**Calculated volume per atom, band gap and density of crystals that contain zinc**

This table holds calculated volume per atom, band gap and density for 17 crystals that contain zinc, obtained with r2SCAN in VASP 6.6.1.

| crystal | structure | volume per atom (Å³) | band gap (eV) | density (g/cm³) |
|---|---|---|---|---|
| ZnCu2PbS4 | I-4 | 20.627 | 0.00 | 5.3 |
| Zn2Ga5Ge | P3m1 | 19.812 | 0.00 | 5.8 |
| Zn3GaN4 | P-43m | 11.657 | 0.00 | 5.7 |
| CaZn10Cd | P6/mmm | 16.763 | 0.00 | 6.7 |
| MgZn3Bi2S | P4/mmm | 25.621 | 0.00 | 6.2 |
| Zn3Ge2 | P4/mbm | 17.404 | 0.00 | 6.5 |
| MgZn3 | P6_3/mmc | 15.540 | 0.00 | 5.9 |
| Zn3GaAs2P | P-6m2 | 19.893 | 0.00 | 5.3 |
| Zr2Zn5Pd5 | Cm | 16.053 | 0.00 | 9.0 |
| LuYZn17 | R3m | 15.362 | 0.00 | 7.8 |
| BaZn2AsP | P4mm | 25.874 | 0.20 | 4.8 |
| Zn3CdHg2Se6 | Cm | 25.916 | 0.54 | 6.3 |
| Mg2ZnCd5O8 | Pm | 14.575 | 0.63 | 5.7 |
| ZnSnO2 | I4mm | 15.915 | 1.62 | 5.6 |
| CaZn3O4 | I-42m | 13.052 | 1.92 | 4.8 |
| ScZn4AlO7 | P6_3/mmc | 11.333 | 2.40 | 5.0 |
| Mg2ZnO3 | P6_3/mmc | 11.078 | 2.76 | 4.0 |

Crystals with a higher density mostly had a smaller band gap. One exception was Zn3CdHg2Se6: its density was higher than that of ZnCu2PbS4 (6.3 g/cm³ against 5.3 g/cm³), yet its band gap was larger (0.54 eV against 0.00 eV). Zn3GaN4 (5.7 g/cm³) and ZnSnO2 (5.6 g/cm³) were close in density but far apart in band gap, at 0.00 eV and 1.62 eV.